For 12 films with (0001) faces, the electron affinity, band gap and ionisation energy were obtained from r2SCAN calculations in GPAW and are collected in the following table.

<table>
<tr><th>crystal</th><th>crystal structure</th><th>film</th><th>electron affinity (eV)</th><th>band gap (eV)</th><th>ionisation energy (eV)</th></tr>
<tr><td>SiO2(0001)</td><td>P3_221</td><td>12.7 Å</td><td>4.12</td><td>4.577</td><td>8.698</td></tr>
<tr><td>Sn(0001)</td><td>P6_3/mmc</td><td>15.1 Å, H-capped</td><td>4.40</td><td>0.180</td><td>4.582</td></tr>
<tr><td>SnO2(0001)</td><td>P3_221</td><td>10.4 Å</td><td>5.33</td><td>2.320</td><td>7.647</td></tr>
<tr><td>BeF2(0001)</td><td>P3_121</td><td>5.3 Å</td><td>1.95</td><td>8.094</td><td>10.041</td></tr>
<tr><td>In2O3(0001)</td><td>R-3c</td><td>9.8 Å</td><td>4.62</td><td>1.918</td><td>6.538</td></tr>
<tr><td>Ge(0001)</td><td>P6_3/mmc</td><td>20.0 Å, H-capped</td><td>3.95</td><td>0.417</td><td>4.364</td></tr>
<tr><td>C(0001)</td><td>P6_3/mmc</td><td>10.4 Å, H-capped</td><td>0.46</td><td>2.793</td><td>3.253</td></tr>
<tr><td>Na3Bi(0001)</td><td>P6_3/mmc</td><td>9.6 Å</td><td>2.34</td><td>0.547</td><td>2.882</td></tr>
<tr><td>LuOF(0001)</td><td>R-3m</td><td>18.6 Å</td><td>1.67</td><td>5.104</td><td>6.769</td></tr>
<tr><td>SiGe(0001)</td><td>P-6m2</td><td>19.3 Å, H-capped</td><td>3.66</td><td>0.769</td><td>4.431</td></tr>
<tr><td>SiSn(0001)</td><td>P-6m2</td><td>7.0 Å, H-capped</td><td>3.87</td><td>0.758</td><td>4.630</td></tr>
<tr><td>Lu2S3(0001)</td><td>R-3c</td><td>12.0 Å</td><td>4.83</td><td>2.691</td><td>7.518</td></tr>
</table>

Crystals with a higher ionisation energy tend to have a larger band gap as well. Contrary to this tendency, SiSn(0001) has a higher ionisation energy than C(0001) (4.630 eV against 3.253 eV), while its band gap is smaller (0.758 eV against 2.793 eV).